Maximum atomic spin moment, density of states near the Fermi level and degree of spin polarisation near the Fermi level of crystals that contain manganese

The following table gives the maximum atomic spin moment, density of states near the Fermi level and degree of spin polarisation near the Fermi level of 15 crystals that contain manganese. The values are results of PBE calculations carried out in SIESTA. Mean atomic masses were obtained from the formulae rather than computed.

| crystal | mean atomic mass (u) | max. spin moment of an atom (μB) | DOS within 0.2 eV of the Fermi level (states/eV per atom) | degree of spin polarisation (%) |
|---|---|---|---|---|
| VMnB4 (Pmmm) | 24.9 | 1.8 | 0.43 | 9 |
| MnMo3N4 (P2/m) | 49.9 | 1.9 | 0.58 | 5 |
| MnFe2 (CdI2 type) | 55.5 | 2.2 | 1.20 | 57 |
| MgMnGe (P4/nmm) | 50.6 | 2.3 | 0.57 | 31 |
| MnFe3 (Cmmm) | 55.6 | 2.3 | 0.96 | 47 |
| MnFe2Co (P2/m) | 56.4 | 2.4 | 1.13 | 42 |
| MnCo2Ni (Pmma) | 57.9 | 2.5 | 1.51 | 1 |
| Mn3Cd2Ni3C2 (P4mm) | 59.0 | 2.6 | 0.89 | 8 |
| MnNiGe (P6_3/mmc) | 62.1 | 3.0 | 0.71 | 23 |
| La2MnFeO6 (Fm-3m) | 48.5 | 3.4 | 0.26 | 100 |
| MnAlCoCu (P4mm) | 51.1 | 3.5 | 0.44 | 0 |
| Ba2MnReSb4 (I-4m2) | 125.4 | 3.5 | 0.55 | 1 |
| MnCoCu3Pd3 (P-4m2) | 78.0 | 3.9 | 0.99 | 70 |
| Mn2CoCuSb2 (R3m) | 79.3 | 4.0 | 0.29 | 95 |
| MnCrSe2 (P-3m1) | 66.2 | 4.0 | 0.54 | 13 |

For the 3 crystals that contain copper, the mean maximum atomic spin moment comes to 3.8 μB. The remaining crystals average 2.7 μB. Sorting the table by maximum atomic spin moment shows the mean atomic mass increasing for the most part. An exception is La2MnFeO6: its maximum atomic spin moment is larger than that of MnFe3 (3.4 μB against 2.3 μB), yet its mean atomic mass is lower (48.5 u against 55.6 u).